**Surface energy and mean nearest-neighbour distance of films that contain titanium from calculation**

Here you find 19 films that contain titanium with their surface energy and mean nearest-neighbour distance, each calculated with PET-MAD-S 1.6 in UPET 0.3.1.

```
crystal            crystal structure    film  surface energy (J/m²)  mean nearest-neighbour distance (Å)
NaLaTi2O6(100)                 I-42m   8.2 Å                   1.20                                 1.98
TiVGe2(100)                     Imm2   6.4 Å                   1.76                                 2.53
MgTiB4(11-20)                 P6/mmm   9.0 Å                   3.24                                 1.93
Zr4TiC5(100)                    C2/m  19.0 Å                   3.85                                 2.23
Ti2SiGe(110)                    P2/m   9.1 Å                   1.33                                 2.57
ZrTi4N5(110)                  I4/mmm   6.4 Å                   1.29                                 2.07
HfTiS4(010)                     Cmmm  16.8 Å                   0.27                                 2.38
ZrTiSi2(010)                  Pmc2_1   5.1 Å                   2.36                                 2.50
TiO2(110)                     rutile  13.0 Å                   0.60                                 1.86
TiSi(010)                       Pnma   7.3 Å                   2.05                                 2.45
TiSi2(001)                      Fddd  12.8 Å                   1.94                                 2.50
HfTiO4(110)                 I4_1/amd   7.2 Å                   1.16                                 1.87
Ti2Pt2SiGe(11-20)                R3m   8.3 Å                   2.12                                 2.49
ZrTi5N6(100)                    C2/m  12.8 Å                   1.61                                 2.09
TiSiGe(001)                     C2/c   8.7 Å                   1.69                                 2.52
TiZn3(111)                Cu3Au type   4.5 Å                   1.47                                 2.56
HfTiN(100)                    Pmn2_1   6.2 Å                   2.61                                 2.04
Ti2GeO6(001)                      C2   5.9 Å                   1.77                                 1.69
TiNbC2(11-20)                   R-3m   9.3 Å                   3.71                                 2.12
```

Of all entries, Zr4TiC5(100) shows the highest surface energy (3.85 J/m²) and HfTiS4(010) the lowest (0.27 J/m²). If you sort by surface energy, the mean nearest-neighbour distances come out with no clear pattern.

Averaged over the 4 crystals that contain oxygen, the surface energy comes to 1.18 J/m². The other crystals give a mean of 2.09 J/m². Compare TiVGe2(100) with Ti2GeO6(001). Their surface energies almost match, at 1.76 J/m² and 1.77 J/m², while their mean nearest-neighbour distances differ clearly, at 2.53 Å and 1.69 Å.